# Computed density and band gap in crystals that contain hafnium

The density and band gap shown below were computed for 12 crystals that contain hafnium using r2SCAN+D3(BJ) in the unnamed code.

| crystal | density (g/cm³) | band gap (eV) |
|---|---|---|
| Li2HfF6 (P-31m) | 5.276 | 8.3 |
| HfSiO4 (I4_1/amd) | 6.993 | 6.0 |
| Hf2Sn2SeS7 (P3m1) | 5.379 | 1.0 |
| HfSe2 (CdI2 type) | 7.381 | 0.8 |
| Hf2TeS3 (P-3m1) | 6.432 | 0.4 |
| Hf3VN4 (Pm-3m) | 12.027 | 0.0 |
| HfTe2 (CdI2 type) | 7.792 | 0.0 |
| HfVN2 (P4/mmm) | 10.461 | 0.0 |
| HfN (rock salt) | 13.919 | 0.0 |
| HfV3N4 (Pm-3m) | 8.541 | 0.0 |
| Hf4Te5S3 (Cm) | 7.109 | 0.0 |
| Hf4Te7S (P3m1) | 7.547 | 0.0 |

Of all entries, HfN shows the highest density and Li2HfF6 the lowest. Crystals with a larger band gap tend to have a lower density. An example of an exception is provided by HfSiO4 and Hf2Sn2SeS7. The band gap is larger for HfSiO4 (6.0 eV) than for Hf2Sn2SeS7 (1.0 eV), but the density is higher for HfSiO4, at 6.993 g/cm³ against 5.379 g/cm³.